Using VASP 6.6.1 with r2SCAN+D4, we calculated the minimum optical phonon frequency, maximum zone-centre phonon frequency without LO shift and mean nearest-neighbour distance of 6 crystals of three elements, and the results are collected in the table.

| crystal | min. optical phonon at Γ (cm⁻¹) | max. phonon at Γ, no LO shift (cm⁻¹) | mean nearest-neighbour distance (Å) |
|---|---|---|---|
| Ga2AsP (P-4m2) | 110.08 | 357.5 | 2.3899 |
| CsKS (half-Heusler) | 89.19 | 148.0 | 3.3884 |
| AlInP2 (P3m1) | 79.81 | 423.9 | 2.4071 |
| InB3Sb4 (P-43m) | 75.07 | 522.9 | 2.3971 |
| GaInSb2 (P-4m2) | 41.82 | 205.7 | 2.7071 |
| MgHgO2 (P3m1) | 34.60 | 600.9 | 2.0186 |

Crystals with a larger mean nearest-neighbour distance mostly have a lower maximum zone-centre phonon frequency without LO shift, though there are exceptions. For AlInP2 (mean nearest-neighbour distance 2.4071 Å, maximum zone-centre phonon frequency without LO shift 423.9 cm⁻¹) and Ga2AsP (mean nearest-neighbour distance 2.3899 Å, maximum zone-centre phonon frequency without LO shift 357.5 cm⁻¹), the tendency fails: the larger mean nearest-neighbour distance belongs to AlInP2, yet its maximum zone-centre phonon frequency without LO shift is higher. CsKS has the largest mean nearest-neighbour distance in the table, at 3.3884 Å, and MgHgO2 the smallest, at 2.0186 Å.